**Table of outward shift of the neighbours and maximum shift of a host atom for mercury vacancies in crystals that contain tellurium**

The 14 mercury vacancies in crystals that contain tellurium in the table are listed with their outward shift of the neighbours and maximum shift of a host atom. These were obtained from calculations with Stillinger-Weber in LAMMPS 22 Jul 2025.

```
crystal      crystal structure                                                defect  mean outward shift of neighbours (Å)  max. shift of a host atom (Å)
ZnHgTeS                    R3m                          Hg vacancy, cell of 27 atoms                                   0.0                           0.07
Hg8Te2Se3S3               P3m1            Hg vacancy (site 8 of 8), cell of 47 atoms                                   0.1                           0.12
Hg2TeSe                    R3m  Hg vacancy (next to 3 Se and 1 Te), cell of 27 atoms                                   0.1                           0.13
Cd2Hg2TeSe3                 Pm  Hg vacancy (next to 3 Se and 1 Te), cell of 31 atoms                                   0.0                           0.13
Hg2TeS                  P6_3mc   Hg vacancy (next to 1 S and 3 Te), cell of 31 atoms                                  −0.3                           0.47
HgZnTe2                   P3m1                          Hg vacancy, cell of 35 atoms                                  −0.5                           0.54
Cd2HgTe3                 I-4m2                          Hg vacancy, cell of 29 atoms                                  −0.6                           0.57
Zn3CdHg3Te7                R3m            Hg vacancy (site 3 of 3), cell of 41 atoms                                  −0.6                           0.58
ZnHg3Te2Se2                 Cm  Hg vacancy (next to 1 Se and 3 Te), cell of 31 atoms                                  −0.4                           0.58
ZnCd2Hg3Te6               P3m1            Hg vacancy (site 3 of 3), cell of 35 atoms                                  −0.6                           0.59
ZnHg2Te3                    Cm            Hg vacancy (site 4 of 4), cell of 23 atoms                                  −0.6                           0.59
HgCdTe2                    R3m                          Hg vacancy, cell of 27 atoms                                  −0.6                           0.59
CdHg3Te4                  Pmm2            Hg vacancy (site 2 of 4), cell of 31 atoms                                  −0.6                           0.60
Zn3CdHg2Te6               P3m1            Hg vacancy (site 1 of 2), cell of 35 atoms                                  −0.6                           0.64
```

Highest value of maximum shift of a host atom: the Hg vacancy in Zn3CdHg2Te6, 0.64 Å. Lowest value: the Hg vacancy in ZnHgTeS, 0.07 Å. A larger outward shift of the neighbours generally goes with a smaller maximum shift of a host atom. The Hg vacancy in Hg2TeSe and the Hg vacancy in ZnHgTeS run against this tendency. The Hg vacancy in Hg2TeSe has the larger outward shift of the neighbours, 0.1 Å against 0.0 Å, but its maximum shift of a host atom, 0.13 Å, is larger than the 0.07 Å of the Hg vacancy in ZnHgTeS.